### Band gap and maximum atomic spin moment of crystals of space group P-3m1

The table below covers 9 crystals of space group P-3m1. The band gap and maximum atomic spin moment in it were calculated with HSEsol, using VASP. Before these calculations, the crystal structures had already been relaxed with PBE. Unlike the other values, the mean atomic mass doesn't come from a calculation. The formula fixes it. It is worth keeping in mind that some of these crystals exist only on paper. The calculations say nothing about whether each one can actually be made.

```
crystal     band gap (eV)  max. spin moment of an atom (μB)  mean atomic mass (u)
Na2LiFeF6           4.841                              4.32                    22
Rb2LiFeF6           4.915                              4.31                    35
Cs2LiFeF6           4.955                              4.31                    44
LiTl2FeF6           4.305                              4.31                    59
K2LiFeF6            4.863                              4.31                    25
MnCdTe2             0.000                              4.47                   106
MgMn2Te3            1.561                              4.46                    86
Cs2MnAuCl6          0.000                              4.48                    73
Nd2TeS2             1.959                              2.85                    96
```

- Now compare mean atomic mass with band gap: crystals with a higher mean atomic mass mostly have a smaller band gap.
- If you compare Cs2LiFeF6 with Na2LiFeF6, it goes against the trend. Cs2LiFeF6 has the higher mean atomic mass (44 u against 22 u), and still its band gap (4.955 eV) is larger than that of Na2LiFeF6 (4.841 eV).
- Take the 5 crystals that contain iron. Their mean band gap is 4.776 eV. For the remaining crystals it's 0.880 eV.